## Computed density of states near the Fermi level and volume per atom for crystals of three elements

Calculated density of states near the Fermi level and volume per atom for 14 crystals of three elements follow. Method: PBEsol, program: CP2K.

| crystal | DOS within 0.2 eV of the Fermi level (states/eV per atom) | volume per atom (Å³) |
|---|---|---|
| Au3PTe4 (I-42m) | 0.408 | 29.919 |
| BaCrSb2 (I4/mmm) | 0.784 | 29.967 |
| FeCS3 (R-3c) | 0.466 | 13.068 |
| Co2NiSi6 (Immm) | 0.234 | 12.677 |
| TiTaSi2 (Pmm2) | 0.545 | 14.983 |
| NbIr6W (P-6m2) | 0.437 | 14.430 |
| BaPd2Sb2 (P4/mmm) | 0.490 | 25.754 |
| InAuO2 (R-3m) | 0.213 | 14.887 |
| Cu2PBr (R3m) | 0.489 | 19.326 |
| Ni3PtSi4 (R3) | 0.397 | 12.079 |
| FeCO3 (R-3c) | 0.850 | 9.453 |
| FeCoB2 (Amm2) | 0.661 | 7.693 |
| SiSn2Pb (R3m) | 0.137 | 33.577 |
| Cu2AsCl (P3m1) | 0.406 | 16.801 |

FeCO3 has the highest density of states near the Fermi level, 0.850 states/eV per atom. SiSn2Pb has the lowest, 0.137 states/eV per atom. The table gives no clear connection between density of states near the Fermi level and volume per atom. The 3 crystals that contain iron have a mean density of states near the Fermi level of 0.659 states/eV per atom. The others average 0.413 states/eV per atom.